Listed below are the effective hole masses of 11 crystals of three elements. The numbers come from calculations with PBEsol+U as the method and SIESTA as the code. Structural relaxation was not part of these runs. It had been done before, with PBEsol. Unlike the other columns, the mean atomic mass needs no calculation. It is fixed by the chemical formula.

```
crystal  structure  mean atomic mass (u)  hole mass (mₑ)
Ti3GeO8         P2                 28.69            1.81
Sc3PO7         R3m                 25.26            2.83
LaNbO4      Pmc2_1                 49.30            1.25
VAlO4       I4_1/a                 23.65            1.49
Si3GeO8         C2                 23.74            2.32
NbVO4         P2_1                 34.64            2.01
ZrHfO4          Pc                 55.62            1.75
Li8SnO6     P6_3cm                 18.01            1.96
Si3GeO8         P2                 23.74            1.05
ZrSnO4          Pc                 45.66            2.38
Si3SnO8         C2                 27.58            3.78
```

For this set of crystals, knowing the mean atomic mass says little about the effective hole mass. Splitting the table into the 3 crystals that contain tin and the rest gives mean effective hole mass values of 2.71 mₑ and 1.81 mₑ.